For 8 elemental crystals, the volume per atom and density were calculated with GFN1-xTB, using tblite. The results are given in the following table.

| crystal | structure | volume per atom (Å³) | density (g/cm³) |
|---|---|---|---|
| Sn | Cmcm | 37.190 | 5.300 |
| Ge | hcp | 18.363 | 6.568 |
| Sn | Ia-3 | 29.976 | 6.576 |
| Ag | fcc | 18.905 | 9.475 |
| Pd | I4/mmm | 15.812 | 11.176 |
| Rh | hcp | 14.379 | 11.884 |
| Ru | P6_3/mmc | 14.102 | 11.902 |
| W | Cccm | 17.364 | 17.580 |

Crystals with a higher density generally had a smaller volume per atom. This did not hold for W and Rh. The density of W, 17.580 g/cm³, exceeded that of Rh, 11.884 g/cm³, but the volume per atom of W was larger, at 17.364 Å³ against 14.379 Å³.

W was denser than Rh even though its atoms occupied more volume. The explanation was the mean atomic mass, which was 183.8 u for W compared with 102.9 u for Rh. The density ranged from 5.300 g/cm³ for Sn (Cmcm) to 17.580 g/cm³ for W. Although the density of Ge, 6.568 g/cm³, was close to that of Sn (Ia-3), 6.576 g/cm³, their volume per atom differed markedly, at 18.363 Å³ and 29.976 Å³.